Distance to the site's neighbours and change in volume per atom across point defects in crystals that contain germanium

I ran PET-MAD-S 1.6 calculations in UPET for 9 point defects in crystals that contain germanium, and the table collects their distance to the site's neighbours and change in volume per atom.

```
crystal,crystal structure,defect,mean distance to neighbours (Å),change in volume (%)
Si7Ge5,Cm,"Al-doped, cell of 24 atoms",2.416,0.94
Ge,P6_3/mmc,"B-doped, cell of 32 atoms",2.167,-3.42
Si2Ge3C,P3m1,"Ga-doped, cell of 24 atoms",2.338,0.73
SiGe4Sn3,P3m1,6.25% Sb,2.760,1.82
WGeO5,Pmma,"Nb-doped, cell of 28 atoms",2.050,0.95
Ge7C,P3m1,14.3% Ga,2.434,-0.58
SiGe2,Pm,"B-doped, cell of 24 atoms",2.116,-3.67
Si3Ge3N8,R-3m,"Bi-doped, cell of 28 atoms",2.047,6.04
Si2Ge5Sn3,R3m,6.67% As,2.570,0.70
```

Knowing the distance to the site's neighbours of a crystal here tells you little about its change in volume per atom. The largest distance to the site's neighbours in the table belongs to SiGe4Sn3 with 6.25% Sb (2.760 Å), the smallest to Bi-doped Si3Ge3N8 (2.047 Å).